### Films with (11-20) faces that contain carbon and their work function and density of states near the Fermi level

The table below lists the work function and density of states near the Fermi level of 9 films with (11-20) faces that contain carbon, as calculated with r2SCAN in GPAW 26.7.0. The crystal structures used in these calculations had previously been relaxed with PBEsol.

```
crystal	crystal structure	film	work function (eV)	DOS within 0.2 eV of the Fermi level (states/eV per atom)
Y2C(11-20)	–	7 Å, Y at the surface	2.789	0.8
Si2GeC(11-20)	P3m1	5.1 Å	5.089	0.4
ZrVWC2(11-20)	R3m	9.3 Å	3.467	0.6
Al2CS(11-20)	R3m	8.5 Å	4.028	0.2
NbVC2(11-20)	P-6m2	6.1 Å	3.764	0.6
MoC(11-20)	WC type	5.8 Å	4.268	0.5
Si3C(11-20)	P3m1	10.1 Å	4.674	0.1
Ga13C2(11-20)	R-3m	7.6 Å	4.221	0.2
V2AlC(11-20)	P6_3/mmc	7.2 Å	3.805	0.6
```

At the upper end of the range of work functions stands Si2GeC(11-20) with 5.089 eV, and at the lower end Y2C(11-20) with 2.789 eV. A higher density of states near the Fermi level is usually accompanied by a smaller work function in this table. Not every pair follows the trend. MoC(11-20), whose density of states near the Fermi level is higher than that of Al2CS(11-20) (0.5 states/eV per atom versus 0.2 states/eV per atom), has a work function of 4.268 eV, which is larger than the 4.028 eV found for Al2CS(11-20).